For 11 crystals of four elements, volume per atom, bulk modulus and minimum optical phonon frequency were calculated with PBEsol using the unnamed plane-wave code and are tabulated below.

```
crystal     structure  volume per atom (Å³)  bulk modulus (GPa)  min. optical phonon at Γ (cm⁻¹)
TaNb3V2C6        C2/m                  10.3               317.9                               85
HfTaNbN3         I4mm                  10.8               311.0                               91
HfAlCN            R3m                  10.6               230.0                              154
KLaRu2O6         Amm2                  12.0               170.0                              109
NaMoSO            R3m                  13.4               101.6                              155
InBSbN            R3m                  17.1                95.9                               80
AlIn5As2N4         Cm                  18.2                95.7                               60
Mg2Zn2CdS5      I-4m2                  21.6                65.9                               52
AlGaBiAs         P3m1                  27.1                52.2                               25
KIn2TlC2        P-6m2                  21.2                51.7                               33
Na2LiCuTe2      P-6m2                  23.6                29.1                               49
```

As the bulk modulus rises, the volume per atom mostly falls. The trend does not hold for HfTaNbN3 and HfAlCN. HfTaNbN3 has the higher bulk modulus, 311.0 GPa against 230.0 GPa, but its volume per atom is larger, 10.8 Å³ against 10.6 Å³.

Whether all of these crystals can be made does not follow from the calculations. Some are known only on paper.